For 9 films that contain cadmium, the table gives the work function and mean nearest-neighbour distance obtained from PBEsol calculations in VASP.

```
crystal           crystal structure                     film  work function (eV)  mean nearest-neighbour distance (Å)
CaCdPb(10-10)                 P-62m                   20.0 Å                3.26                               3.0648
CaCdAu2(110)                Heusler                    7.3 Å                3.62                               2.8990
Mg3Sc2Cd3(0001)                   –  10 Å, Mg at the surface                3.84                               2.9900
Mg15Cd2Ag3(0001)                  –  12 Å, Cd at the surface                3.99                               3.0061
Al4CdPt(11-20)                 R-3m                    6.4 Å                4.47                               2.5577
CdAg3(0001)                P6_3/mmc                    7.2 Å                4.56                               2.8879
ZnCdPt2(110)                 P4/mmm                    6.1 Å                4.79                               2.6402
CdSnSb2(11-20)                 P3m1                    6.9 Å                4.88                               2.7875
CdPdO3(010)                      Cc                   14.2 Å                6.21                               1.9589
```

Taken over the whole table, a smaller mean nearest-neighbour distance is mostly found together with a larger work function. The tendency does not hold for Mg15Cd2Ag3(0001) and CaCdAu2(110). Of the two, Mg15Cd2Ag3(0001) has the larger work function (3.99 eV against 3.62 eV), while its mean nearest-neighbour distance is larger: 3.0061 Å against 2.8990 Å. Of all entries, CdPdO3(010) shows the largest work function and CaCdPb(10-10) the smallest, with 6.21 eV and 3.26 eV respectively.